**Calculated volume per atom and band gap of crystals that contain arsenic**

The volume per atom and band gap of 8 crystals that contain arsenic are given below. These values come from calculations with r2SCAN in the unnamed plane-wave code.

```
crystal             volume per atom (Å³)  band gap (eV)
B2AsN (P3m1)                         9.8          0.000
V4Fe4BiAs3 (P-43m)                  14.4          0.534
Al2Ga2AsPN2 (P2)                    15.6          0.000
WAs2 (C2/m)                         17.0          0.000
ZrCoAs (P4/nmm)                     17.7          0.000
BaCu2As2 (I4/mmm)                   20.8          0.000
Ga3AsP2 (Cc)                        21.0          1.762
ThAs (rock salt)                    27.2          0.000
```

We look for a trend between the volume per atom and the band gap. This table shows none. Take BaCu2As2 (volume per atom 20.8 Å³) and Ga3AsP2 (volume per atom 21.0 Å³). These values are close. The band gaps, 0.000 eV and 1.762 eV, are not.